# Young's modulus and Debye temperature of crystals of space group Cm that contain sulfur

This table collects calculated values for 9 crystals of space group Cm that contain sulfur. The properties shown are Young's modulus and Debye temperature, and every value comes from PBE calculations in the unnamed plane-wave code.

```
crystal      Young's modulus (GPa)  elastic Debye temperature (K)
Zn3CdSeS3                     68.1                            284
Sn4Se5S3                      52.1                            226
Sn4TeSe2S5                    49.9                            226
Cd3TeSeS                      39.3                            179
Cd6Te3Se2S                    37.5                            170
Zn3PbTe2SeS                   36.0                            169
ZnHg2Te2S                     43.9                            166
Ag4GeCS6                      19.3                            155
Tl3AsSeS2                     11.1                             85
```

Of all the crystals in the table, Zn3CdSeS3 has the highest Young's modulus, at 68.1 GPa, and Tl3AsSeS2 has the lowest Young's modulus, at 11.1 GPa. As a rule, crystals with a higher Debye temperature also have a higher Young's modulus, though the rule does not hold in every case. Cd6Te3Se2S does not follow this pattern. Its Debye temperature of 170 K is higher than the 166 K of ZnHg2Te2S, yet its Young's modulus, 37.5 GPa, is lower than that of ZnHg2Te2S (43.9 GPa).